For 11 crystals of space group Pnma that contain tin we calculated the band gap and mean nearest-neighbour distance with PBE in VASP 6.6.1, and the results are in the table below. Keep in mind that the mean atomic mass is worked out from the formula alone.

```
crystal  mean atomic mass (u)  band gap (eV)  mean nearest-neighbour distance (Å)
Ca2Sn                      66          0.000                               3.2228
PbSnS3                     84          1.070                               2.6002
CdSnO3                     56          0.656                               2.1335
Ba2Sn                     131          0.000                               3.5505
KSn3P3                     70          1.075                               2.6799
Mg2SnS4                    42          2.097                               2.4557
SrSnSe3                    89          0.428                               2.8071
PdSn                      113          0.000                               2.6979
MgSnO3                     38          1.980                               2.0545
Rh2Sn                     108          0.000                               2.6777
SrSnS3                     61          0.835                               2.6674
```

On the whole, the mean atomic mass and the band gap move in opposite directions: a higher mean atomic mass tends to come with a smaller band gap. KSn3P3 and CdSnO3 do not follow this. The mean atomic mass of KSn3P3 is higher (70 u versus 56 u), but its band gap of 1.075 eV is larger than the 0.656 eV of CdSnO3. Looking at the 3 crystals that contain sulfur, their band gap averages 1.334 eV. The other crystals average 0.517 eV.